# Computed Poisson's ratio, longitudinal speed of sound and Debye temperature of crystals of space group P-43m

The table lists the Poisson's ratio, longitudinal speed of sound and Debye temperature of 14 crystals of space group P-43m, which we calculate with PET-OMAD-S in UPET.

```
crystal      Poisson's ratio  longitudinal speed of sound (km/s)  elastic Debye temperature (K)
Ga4SbAs3              0.2519                                4.47                         294.72
Mg4Ag4SbAs3           0.4494                                3.66                         137.52
Hg4TeSe3              0.3686                                2.86                         140.56
Mg7CdSi4              0.2115                                6.33                         456.58
MgZn3S4               0.3247                                5.45                         341.37
Be4Se3S               0.2222                                6.22                         484.55
Si7Ge                 0.2564                                7.40                         513.75
B4SbAs3               0.1906                                6.71                         556.76
Mg3BeSe4              0.3257                                4.75                         281.14
Zn4Te3Se              0.2992                                3.84                         229.03
Hf4Ni4GeSn3           0.2700                                4.61                         328.02
Al4SbAs3              0.2676                                5.28                         339.52
In4SbAs3              0.2938                                3.88                         224.74
K7NaSe4               0.3134                                3.42                         181.10
```

- At 0.4494, the Poisson's ratio of Mg4Ag4SbAs3 exceeds that of every other crystal here, and at 0.1906, the Poisson's ratio of B4SbAs3 falls below all the rest.
- Where the Debye temperature is higher, the Poisson's ratio is usually lower.
- MgZn3S4 and Ga4SbAs3 run against this tendency: MgZn3S4 has the higher Debye temperature of the two (341.37 K against 294.72 K), yet its Poisson's ratio, 0.3247, is higher than that of Ga4SbAs3, 0.2519.
- The Poisson's ratio in the series B4SbAs3 0.1906, Al4SbAs3 0.2676, Ga4SbAs3 0.2519, In4SbAs3 0.2938 rises at some steps and falls at others.